We calculated the band gap and effective electron mass of 16 crystals of space group Cm that contain oxygen. The calculations used PBEsol and were run in VASP. The crystal structures were relaxed beforehand with another method, PBE. The mean atomic mass is not a result of the calculations. It follows from the formula. The band gaps here come from PBEsol. They are usually smaller than measured values. Some of these crystals exist only on paper. The calculations do not show whether all of them can be made.

```
crystal        band gap (eV)  mean atomic mass (u)  electron mass (mₑ)
La4Lu2ScAlO12           3.45                    58                2.40
Sc2SiGeO7               4.33                    28                2.30
MgZrTa2O8               3.20                    50                1.42
Ba3PbS2O10              3.39                    53                1.39
ZrTi5N4O6               1.58                    30                1.21
HfSiN2O                 3.06                    50                1.08
ZrTa2CdO8               3.15                    58                1.06
ZrTa2HgO8               1.66                    65                0.78
SiGeO4                  4.07                    27                0.65
HfGeN2O                 2.28                    59                0.49
Na4SiGeO6               3.18                    24                0.45
Na4SiGeS4O2             2.47                    29                0.41
Sc3Zn2GaO8              2.55                    33                0.38
ZnCdSn2O4               0.99                    60                0.30
Zn2Al3GaO8              2.11                    29                0.29
MgZn3Cd2O6              0.47                    45                0.12
```

The band gap and the effective electron mass tend to rise together. A larger band gap usually comes with a larger effective electron mass. Na4SiGeO6 and ZrTi5N4O6 break the tendency. With 3.18 eV, Na4SiGeO6 has a larger band gap than ZrTi5N4O6, which has 1.58 eV. Yet the effective electron mass of Na4SiGeO6, 0.45 mₑ, is smaller than that of ZrTi5N4O6, 1.21 mₑ. The largest band gap belongs to Sc2SiGeO7, at 4.33 eV. The smallest belongs to MgZn3Cd2O6, at 0.47 eV.